**Crystals of space group Pmn2_1: calculated shear modulus and volume per atom**

For 6 crystals of space group Pmn2_1, the shear modulus and volume per atom were calculated with MACE-MPA-0 using MACE and are given below.

```
crystal     shear modulus (GPa)  volume per atom (Å³)
CoAgSn2                    18.9                20.062
Zr2Ni2SiGe                 80.4                15.534
VFeAs2                     73.9                14.544
Ti2Ni2SiGe                 79.9                13.696
CoPdSi2                    70.5                13.209
VCo2NiSi2                  66.8                11.497
```

A plot of the shear modulus against the volume per atom would show no clear trend for this set. The 3 crystals that contain cobalt have a mean shear modulus of 52.1 GPa. For the others, the mean is 78.1 GPa. Calculations of this kind cannot tell whether each of these crystals can be prepared, and some of them exist only on paper.